Calculated values of the defect formation energy and maximum shift of a host atom are reported for 10 point defects in crystals that contain molybdenum. UPET was used throughout, with PET-OMat-S+D3(BJ) as the method.

| crystal | crystal structure | defect | defect formation energy (eV) | max. shift of a host atom (Å) |
|---|---|---|---|---|
| W3MoTe4Se4 | Cm | W vacancy (next to 5 Se and 1 Te), cell of 23 atoms | 3.881 | 0.25 |
| W2Mo2TeS7 | P3m1 | Mo vacancy (site 1 of 2), cell of 35 atoms | 6.305 | 0.18 |
| WMoTeSe3 | P3m1 | Se-on-W antisite (next to 6 Se), cell of 36 atoms | 3.886 | 0.17 |
| W3MoSe8 | P-6m2 | Cu interstitial, cell of 37 atoms | 1.740 | 0.16 |
| WMoSe3S | P3m1 | Mo vacancy, cell of 23 atoms | 5.469 | 0.14 |
| Mo2TeSe3 | Pmm2 | Te vacancy, cell of 23 atoms | 2.794 | 0.09 |
| W3MoSe7S | P3m1 | Se vacancy (site 5 of 7), cell of 35 atoms | 3.231 | 0.07 |
| Mo4Se7S | P3m1 | H interstitial, cell of 37 atoms | 0.428 | 0.04 |
| W2Mo2SeS7 | Cm | S vacancy (site 1 of 7), cell of 23 atoms | 3.575 | 0.04 |
| Mo4TeSeS6 | Cm | Se-on-S antisite (site 4 of 6), cell of 24 atoms | 0.431 | 0.03 |

The smallest maximum shift of a host atom is obtained for the Se-on-S antisite in Mo4TeSeS6, with 0.03 Å, and the largest for the W vacancy in W3MoTe4Se4, with 0.25 Å. A larger maximum shift of a host atom is generally accompanied by a higher defect formation energy, although the trend is not strict. This tendency does not hold for the Cu interstitial in W3MoSe8 and the S vacancy in W2Mo2SeS7. Although the Cu interstitial in W3MoSe8 has the larger maximum shift of a host atom of the two (0.16 Å against 0.04 Å), its defect formation energy, 1.740 eV, is lower than that of the S vacancy in W2Mo2SeS7, 3.575 eV. The defects are considered in the neutral state, with energies given for exchange of atoms with the pure elements.